# Transverse speed of sound, elastic constant C44, Young's modulus and bulk modulus for crystals of two elements

The table lists 8 crystals of two elements. For each, it gives the transverse speed of sound, elastic constant C44, Young's modulus and bulk modulus. The values were calculated with PET-MAD-S 1.6+D3(BJ) in UPET.

| crystal | structure | transverse speed of sound (km/s) | C44 (GPa) | Young's modulus (GPa) | bulk modulus (GPa) |
|---|---|---|---|---|---|
| InSb | wurtzite | 1.89 | 16 | 53 | 45.2 |
| SrSe | rock salt | 2.63 | 24 | 77 | 46.0 |
| Mg2Sn | antifluorite | 3.03 | 37 | 82 | 45.9 |
| CaSe | rock salt | 3.05 | 28 | 87 | 52.0 |
| Mg2Ge | antifluorite | 3.88 | 47 | 113 | 57.5 |
| Mg2Si | antifluorite | 5.02 | 51 | 121 | 62.7 |
| Sn3N4 | P31c | 2.81 | 43 | 122 | 118.6 |
| GeC | P3m1 | 5.03 | 130 | 355 | 183.9 |

Bulk modulus and Young's modulus tended to rise together. A higher bulk modulus usually came with a higher Young's modulus. SrSe went against this. Its bulk modulus was higher than that of Mg2Sn (46.0 GPa against 45.9 GPa). Yet its Young's modulus was lower: 77 GPa against 82 GPa.

In Mg2Si 62.7 GPa, Mg2Ge 57.5 GPa, Mg2Sn 45.9 GPa, one element moved down its group. The bulk modulus fell without a break. Of all the crystals, GeC reached the highest bulk modulus: 183.9 GPa. InSb had the lowest bulk modulus: 45.2 GPa.